# Volume per atom, Young's modulus, maximum zone-centre phonon frequency without LO shift and minimum optical phonon frequency for a set of crystals of space group C2/m that contain molybdenum

The table lists volume per atom, Young's modulus, maximum zone-centre phonon frequency without LO shift and minimum optical phonon frequency for 17 crystals of space group C2/m that contain molybdenum. All values were calculated with SevenNet-0 in SevenNet 0.13.0.

\begin{tabular}{lrrrr}
\hline
crystal & volume per atom (Å³) & Young's modulus (GPa) & max. phonon at Γ, no LO shift (cm⁻¹) & min. optical phonon at Γ (cm⁻¹) \\
\hline
WMo3N4 & 10.24 & 361.97 & 713 & 75.37 \\
WMo2N3 & 10.27 & 360.16 & 705 & 62.22 \\
HfW3Mo2N6 & 10.42 & 336.19 & 774 & 68.26 \\
CrMo5N6 & 9.97 & 317.72 & 615 & -87.69 \\
Ta5MoC6 & 11.14 & 292.86 & 600 & 47.05 \\
HfTi2MoO8 & 11.63 & 202.10 & 714 & -131.99 \\
VMoSi4 & 13.26 & 192.85 & 353 & 101.87 \\
W2MoSi6 & 13.68 & 168.82 & 341 & 80.73 \\
W3Mo2Si10 & 13.68 & 164.30 & 351 & 66.28 \\
WMoSi4 & 13.68 & 159.79 & 343 & 78.19 \\
MoP2 & 14.69 & 124.06 & 350 & 113.98 \\
Ti2CuMo9 & 15.52 & 92.59 & 221 & 76.33 \\
Nb2V2WMo & 16.28 & 91.66 & 221 & 63.41 \\
Ti2V2WMo & 16.14 & 84.98 & 205 & 59.99 \\
Hf2V2WMo & 17.40 & 73.70 & 189 & 45.91 \\
Zr2V2WMo & 17.65 & 56.49 & 190 & 52.81 \\
TiMo2SnSe8 & 23.27 & 33.72 & 236 & -71.55 \\
\hline
\end{tabular}

Sorting by the Young's modulus roughly sorts the crystals by the volume per atom in reverse. The tendency does not hold for WMo2N3 and CrMo5N6. WMo2N3 has a higher Young's modulus (360.16 GPa vs. 317.72 GPa). Its volume per atom is nonetheless larger (10.27 Å³ vs. 9.97 Å³). Negative frequencies in the phonon table stand for imaginary frequencies. An imaginary frequency means the structure is not stable in this form.